## Worked example: outward shift of the neighbours, defect formation energy and maximum shift of a host atom of point defects in crystals that contain iridium

The table below lists the outward shift of the neighbours, defect formation energy and maximum shift of a host atom of 9 point defects in crystals that contain iridium, all calculated with r2SCAN in VASP 6.6.1.

```
crystal	crystal structure	defect	mean outward shift of neighbours (Å)	defect formation energy (eV)	max. shift of a host atom (Å)
Ir3RuO8	Immm	O vacancy (site 1 of 3), cell of 23 atoms	-0.11	3.8	0.2
MgIr2Si	Heusler	Si-on-Ir antisite, cell of 32 atoms	0.01	3.0	0.0
IrRe3	I4/mmm	Re vacancy (site 2 of 2), cell of 31 atoms	-0.03	3.0	0.1
Ti3IrSi4	Pm	Si-on-Ir antisite, cell of 32 atoms	0.00	2.7	0.3
LuIr	CsCl type	Lu vacancy, cell of 31 atoms	0.04	2.4	0.1
Al3CoCuIr	P4mm	Co-on-Al antisite (next to 6 Al, 4 Co and 4 Ir), cell of 24 atoms	-0.01	1.7	0.0
TiIrSi2	P2_1/m	Ti-on-Ir antisite, cell of 32 atoms	0.09	0.8	0.3
Ti3Ir	Pm-3n	Ti-on-Ir antisite, cell of 32 atoms	0.07	0.8	0.1
IrO2	–	Ir vacancy, sheet, cell of 35 atoms	0.37	-1.0	0.4
```

Now compare outward shift of the neighbours with defect formation energy. On the whole, the crystals with a larger outward shift of the neighbours are the ones whose defect formation energy is lower. Compare the Si-on-Ir antisite in MgIr2Si and the Co-on-Al antisite in Al3CoCuIr. The Si-on-Ir antisite in MgIr2Si has the larger outward shift of the neighbours, 0.01 Å against -0.01 Å. But its defect formation energy, 3.0 eV, is higher than the 1.7 eV of the Co-on-Al antisite in Al3CoCuIr.

The defect energies are for neutral defects, with atoms exchanged with the pure elements.